Calculated density and volume per atom of crystals with the rock-salt structure

The density and volume per atom of 13 crystals with the rock-salt structure were calculated with PBEsol+D4 in GPAW 26.7.0, and the results are collected in the following table. The mean atomic mass is simply obtained from the formula of each crystal, not from the calculations.

\begin{tabular}{lrrr}
\hline
crystal & density (g/cm³) & mean atomic mass (u) & volume per atom (Å³) \\
\hline
TaN & 15.6 & 97.5 & 10.4 \\
HfC & 13.0 & 95.3 & 12.2 \\
ZrC & 6.8 & 51.6 & 12.6 \\
FeO & 6.1 & 35.9 & 9.8 \\
ZrS & 6.0 & 61.6 & 16.9 \\
MnO & 5.6 & 35.5 & 10.4 \\
ScAs & 5.1 & 59.9 & 19.4 \\
CsH & 3.8 & 67.0 & 28.9 \\
ScS & 3.8 & 38.5 & 16.7 \\
KI & 3.3 & 83.0 & 41.5 \\
KBr & 2.9 & 59.5 & 34.2 \\
MgS & 2.7 & 28.2 & 17.1 \\
KCl & 2.1 & 37.3 & 29.6 \\
\hline
\end{tabular}

The volume per atom is largest for KI, at 41.5 Å³, and smallest for FeO, at 9.8 Å³. As a rule, though not without exceptions, a higher density goes together with a smaller volume per atom in this table. One exception is ZrC compared with MnO. Its density of 6.8 g/cm³ exceeds the 5.6 g/cm³ of MnO, while its volume per atom of 12.6 Å³ is larger than the 10.4 Å³ of MnO. The larger volume per atom of ZrC would by itself lower its density, yet ZrC is still denser than MnO. What makes the difference is that its atoms are heavier on average, 51.6 u against 35.5 u, and since density is mean atomic mass divided by volume per atom, this is enough to reverse the order. The volume per atom increases steadily through the series KCl 29.6 Å³, KBr 34.2 Å³, KI 41.5 Å³, in which one element descends its group of the periodic table.